## Computed defect formation energy, maximum gap near the Fermi level and outward shift of the neighbours of point defects in crystals that contain lead

This table gives calculated values of the defect formation energy, maximum gap near the Fermi level and outward shift of the neighbours for 11 point defects in crystals that contain lead. The calculations used LDA and were carried out in CP2K 2026.2.

| crystal | crystal structure | defect | defect formation energy (eV) | max. gap near the Fermi level (eV) | mean outward shift of neighbours (Å) |
|---|---|---|---|---|---|
| Cs2CdPbF6 | Fm-3m | Cd vacancy, cell of 39 atoms | 4.699 | 2.9 | 0.17 |
| Ti2SnPb3O9 | Cm | Pb vacancy (3-fold site), cell of 44 atoms | 4.304 | 1.9 | 0.17 |
| PbTe | rock salt | Pb vacancy, cell of 31 atoms | 1.317 | 0.5 | -0.01 |
| CdPbTeSe | R3m | Pb vacancy, +3% biaxial strain in the (0001) plane, cell of 27 atoms | 1.571 | 0.5 | 0.16 |
| Pb5TeS4 | I4/m | Pb vacancy (next to 4 S and 2 Te), cell of 29 atoms | 1.650 | 0.4 | 0.01 |
| Pb2TeSe | C2/m | Pb vacancy (next to 2 Se and 4 Te), cell of 23 atoms | 1.680 | 0.4 | -0.05 |
| CdPbSeS | R3m | Se vacancy, cell of 27 atoms | 2.140 | 0.4 | -0.03 |
| PbSnS2 | Amm2 | S vacancy (5-fold site), cell of 23 atoms | 2.204 | 0.3 | -0.11 |
| Pb2SeS | R-3m | Se vacancy, cell of 27 atoms | 2.245 | 0.3 | -0.09 |
| Pb4Te3Se | R-3m | Se-on-Te antisite (site 2 of 2), cell of 32 atoms | -0.198 | 0.2 | -0.10 |
| CdPb3Te2Se2 | R-3m | Se-on-Pb antisite (next to 6 Se), cell of 32 atoms | 1.981 | 0.2 | -0.13 |

As a rule, though with some deviations, the crystals whose outward shift of the neighbours is larger are also those whose maximum gap near the Fermi level is larger. The Pb vacancy in Pb5TeS4 and the Pb vacancy in PbTe do not follow the tendency. The outward shift of the neighbours is 0.01 Å for the Pb vacancy in Pb5TeS4 and -0.01 Å for the Pb vacancy in PbTe, so larger for the Pb vacancy in Pb5TeS4, while the maximum gap near the Fermi level of the Pb vacancy in Pb5TeS4 (0.4 eV) is smaller than that of the Pb vacancy in PbTe (0.5 eV).

All defects considered are neutral, with energies given relative to the pure elements as the source and sink of atoms.